### Minimum optical phonon frequency, volume per atom, density and maximum zone-centre phonon frequency without LO shift of crystals that contain niobium

For this table we took 11 crystals that contain niobium and ran LDA calculations in SIESTA to get their minimum optical phonon frequency, volume per atom, density and maximum zone-centre phonon frequency without LO shift.

| crystal | structure | min. optical phonon at Γ (cm⁻¹) | volume per atom (Å³) | density (g/cm³) | max. phonon at Γ, no LO shift (cm⁻¹) |
|---|---|---|---|---|---|
| NbBi | I4_1md | 87.3 | 22.3 | 11.2 | 213.7 |
| HfNb3 | P-6m2 | -93.8 | 18.3 | 10.4 | 237.4 |
| NbTe2 | P6_3/mmc | 33.0 | 25.0 | 7.7 | 264.5 |
| NbAlRu2 | Heusler | 203.8 | 14.2 | 9.4 | 313.9 |
| NbMnAlCo | F-43m | 225.4 | 12.4 | 7.8 | 344.6 |
| TaNbP2 | Imm2 | 165.2 | 15.3 | 9.1 | 410.1 |
| TiNb2Si6 | C222 | 132.8 | 14.0 | 5.3 | 415.1 |
| NbMoS4 | P-6m2 | 36.7 | 17.4 | 5.0 | 449.5 |
| LiNbO3 | cubic perovskite | -234.6 | 12.0 | 4.1 | 598.1 |
| ZrNbO4 | P2_1 | 136.7 | 11.0 | 6.3 | 727.0 |
| Sr2TiNbO6 | P4/mmm | -69.5 | 12.2 | 5.6 | 785.5 |

We saw volume per atom run against maximum zone-centre phonon frequency without LO shift in the main, so that a higher maximum zone-centre phonon frequency without LO shift usually went with a smaller volume per atom. One exception was NbMoS4 against NbMnAlCo. NbMoS4 had the higher maximum zone-centre phonon frequency without LO shift (449.5 cm⁻¹ against 344.6 cm⁻¹), yet its volume per atom was larger, 17.4 Å³ against 12.4 Å³. When we split the table, the 3 crystals that contain oxygen averaged a volume per atom of 11.7 Å³ and the rest one of 17.4 Å³. For volume per atom, the range ran from 11.0 Å³ for ZrNbO4 up to 25.0 Å³ for NbTe2. As we went through the phonon table, we read each negative frequency as an imaginary one. That pointed to a structure that was not stable in this form.